For 13 crystals of four elements, minimum direct gaps as calculated with LDA using GPAW 26.7.0. Prior structure relaxation: r2SCAN. Mean atomic mass follows from the formula, not from the calculations.

| crystal | mean atomic mass (u) | minimum direct gap (eV) |
|---|---|---|
| Pb6Te3Se2S (C2/m) | 151.3 | 0.470 |
| Ba2NbBiO6 (I4/m) | 67.3 | 2.177 |
| Ga6SbAs2P3 (Cm) | 65.2 | 0.243 |
| Ba2TiSnO6 (Fm-3m) | 53.7 | 2.925 |
| ZrTiSn2O6 (Fm-3m) | 47.3 | 1.734 |
| CsRb2ScF6 (I4/m) | 46.3 | 5.991 |
| Sc3AlIn3N7 (Cm) | 43.2 | 1.265 |
| Si2GeSn3N8 (Pm) | 42.6 | 1.261 |
| Zn2GeSnO6 (R3) | 41.8 | 1.457 |
| LuYAl2O6 (P-3m1) | 41.4 | 3.883 |
| Li2GaInS4 (I-42m) | 40.8 | 1.865 |
| Al6As3P2N (P3m1) | 38.6 | 0.169 |
| Si2GeSnO8 (P-1) | 31.3 | 2.534 |

No clear link between minimum direct gap and mean atomic mass appears here. Crystals that contain nitrogen (3 of them) average 0.898 eV in minimum direct gap, against 2.328 eV for the others.